# Crystals of two elements: minimum optical phonon frequency and band gap

Each row is one of 11 crystals of two elements. The columns give the minimum optical phonon frequency and band gap. These are calculated values, obtained with HSE06 in the unnamed plane-wave code.

```
crystal,structure,min. optical phonon at Γ (cm⁻¹),band gap (eV)
PtRh3,Cu3Au type,163.09,0.0
Cu2Se,Pn-3m,31.89,2.8
SiO2,P3_221,120.40,7.7
PdSn2,fluorite,129.50,0.0
CdS,wurtzite,45.75,2.2
Cu2O,Pn-3m,91.30,2.0
ZnS,wurtzite,72.58,3.3
Ca2C,antifluorite,232.88,0.8
PtAs,NiAs type,30.82,0.0
SiS2,P3_221,59.76,3.6
Cu2S,Pn-3m,39.30,2.8
```

Knowing the minimum optical phonon frequency of a crystal here does not help predict its band gap.